# Calculated transverse speed of sound, longitudinal speed of sound and mean nearest-neighbour distance for crystals that contain zinc

Below are the calculated transverse speed of sound, longitudinal speed of sound and mean nearest-neighbour distance of 12 crystals that contain zinc. The calculations used PET-OMAD-S+D3(BJ) as implemented in UPET.

```
crystal,structure,transverse speed of sound (km/s),longitudinal speed of sound (km/s),mean nearest-neighbour distance (Å)
ZnCu2SnSe2S2,P1,2.142,4.5,2.2990
Mg3ZnCd4S8,Pm,2.070,4.7,2.4109
MgZn5Se6,Pmm2,2.190,4.3,2.4238
MgZnSe2,P6_3mc,2.030,4.3,2.4466
ZnCd2Se3,Imm2,1.753,3.8,2.4802
Zn5CdTe3Se3,P3m1,1.907,3.8,2.4939
MgZnCd2Se4,Amm2,1.770,3.9,2.4945
ZnIn2Se4,Aem2,1.925,3.5,2.4967
Zn5Te3Se2,I-4m2,2.062,4.0,2.5013
ZnCd3Se4,Cm,1.641,3.7,2.5124
Zn2SiGeSb4,I-4,2.216,4.1,2.5744
ZnCdTe2,P3m1,1.721,3.5,2.6487
```

There is a general tendency for a higher longitudinal speed of sound to go with a higher transverse speed of sound. The tendency does not hold for Mg3ZnCd4S8 and Zn2SiGeSb4. Although the longitudinal speed of sound of Mg3ZnCd4S8 is higher (4.7 km/s compared with 4.1 km/s), its transverse speed of sound of 2.070 km/s is lower than the 2.216 km/s of Zn2SiGeSb4.

The comparison of ZnCd2Se3 with ZnIn2Se4 also runs against the tendency. The longitudinal speed of sound of ZnCd2Se3 is higher (3.8 km/s versus 3.5 km/s), but its transverse speed of sound is lower (1.753 km/s versus 1.925 km/s). In transverse speed of sound, the table spans from ZnCd3Se4, at 1.641 km/s, up to Zn2SiGeSb4, at 2.216 km/s. The 6 crystals that contain cadmium have a mean transverse speed of sound of 1.810 km/s, compared with 2.094 km/s for the others.